**Computed shear modulus, mean nearest-neighbour distance and effective electron mass, crystals that contain cadmium**

For each of 9 crystals that contain cadmium, the file records the shear modulus, mean nearest-neighbour distance and effective electron mass as calculated with PBE using the unnamed plane-wave code.

```json
[
  {"crystal": "Cd6Te2SeS3", "structure": "P31m", "shear modulus (GPa)": 15, "mean nearest-neighbour distance (Å)": 2.629, "electron mass (mₑ)": 0.068},
  {"crystal": "Li2CdGeSe4", "structure": "I-42m", "shear modulus (GPa)": 14, "mean nearest-neighbour distance (Å)": 2.472, "electron mass (mₑ)": 0.174},
  {"crystal": "Zn3CdTe2Se2", "structure": "Cmm2", "shear modulus (GPa)": 21, "mean nearest-neighbour distance (Å)": 2.580, "electron mass (mₑ)": 0.070},
  {"crystal": "Cr3AlCd2S8", "structure": "R-3m", "shear modulus (GPa)": 33, "mean nearest-neighbour distance (Å)": 2.441, "electron mass (mₑ)": 0.323},
  {"crystal": "Mg2Zn3CdO6", "structure": "C2", "shear modulus (GPa)": 38, "mean nearest-neighbour distance (Å)": 2.006, "electron mass (mₑ)": 0.210},
  {"crystal": "Cd2AgCCl", "structure": "P4/mmm", "shear modulus (GPa)": 24, "mean nearest-neighbour distance (Å)": 2.450, "electron mass (mₑ)": 0.173},
  {"crystal": "Zn4Cd3HgSe8", "structure": "R3m", "shear modulus (GPa)": 19, "mean nearest-neighbour distance (Å)": 2.534, "electron mass (mₑ)": 0.046},
  {"crystal": "Ba2Cd2BiAsF2", "structure": "P2_1/m", "shear modulus (GPa)": 19, "mean nearest-neighbour distance (Å)": 2.759, "electron mass (mₑ)": 0.223},
  {"crystal": "Zn3CdTe2SeS", "structure": "Cm", "shear modulus (GPa)": 21, "mean nearest-neighbour distance (Å)": 2.513, "electron mass (mₑ)": 0.083}
]
```

- Across the set, mean nearest-neighbour distance ranges from 2.006 Å for Mg2Zn3CdO6 to 2.759 Å for Ba2Cd2BiAsF2.
- There is a broad tendency for a larger mean nearest-neighbour distance to go with a lower shear modulus.
- Zn3CdTe2Se2 and Li2CdGeSe4 go against this tendency. The mean nearest-neighbour distance of Zn3CdTe2Se2 is larger (2.580 Å compared with 2.472 Å), but its shear modulus, at 21 GPa, is higher than the 14 GPa of Li2CdGeSe4.
- Although their mean nearest-neighbour distance is almost identical, 2.472 Å for Li2CdGeSe4 and 2.450 Å for Cd2AgCCl, the two differ markedly in shear modulus: 14 GPa against 24 GPa.